I used MACE with MACE-MPA-0 to calculate the minimum optical phonon frequency and elastic constant C33 of 14 crystals that contain cobalt. The table collects the results.

| crystal | structure | min. optical phonon at Γ (cm⁻¹) | C33 (GPa) |
|---|---|---|---|
| MnFe2Co | R-3m | 82.43 | 317.1 |
| CoPtSi4 | P4/mmm | 90.17 | 204.0 |
| CoCu | P4/nmm | 123.58 | 183.4 |
| TiNbCo6 | P4/mmm | 145.00 | 273.8 |
| CdFeCo2 | P4/mmm | 120.22 | 161.1 |
| CoNiRuGe6 | P3m1 | 53.44 | 172.0 |
| CoRuMo2 | P3m1 | 46.95 | 379.1 |
| V3Co2NiSi3 | P3m1 | 84.93 | 224.1 |
| TiTaCo | P3m1 | 124.40 | 188.5 |
| Co7Si4 | P-6m2 | 85.62 | 310.0 |
| Ti2MnCo | P4/mmm | 156.15 | 267.0 |
| CoCuRu | I4mm | 131.35 | 248.5 |
| CoCuPtMo9 | P4mm | 65.22 | 255.4 |
| Co2Ir2Ru | I4/mmm | 97.65 | 409.7 |

Knowing the elastic constant C33 of a crystal in this table tells little about its minimum optical phonon frequency. The minimum optical phonon frequency of Ti2MnCo, 156.15 cm⁻¹, is the highest in the table, and that of CoRuMo2, 46.95 cm⁻¹, is the lowest. The 3 crystals that contain titanium have a mean minimum optical phonon frequency of 141.85 cm⁻¹, the others one of 89.23 cm⁻¹.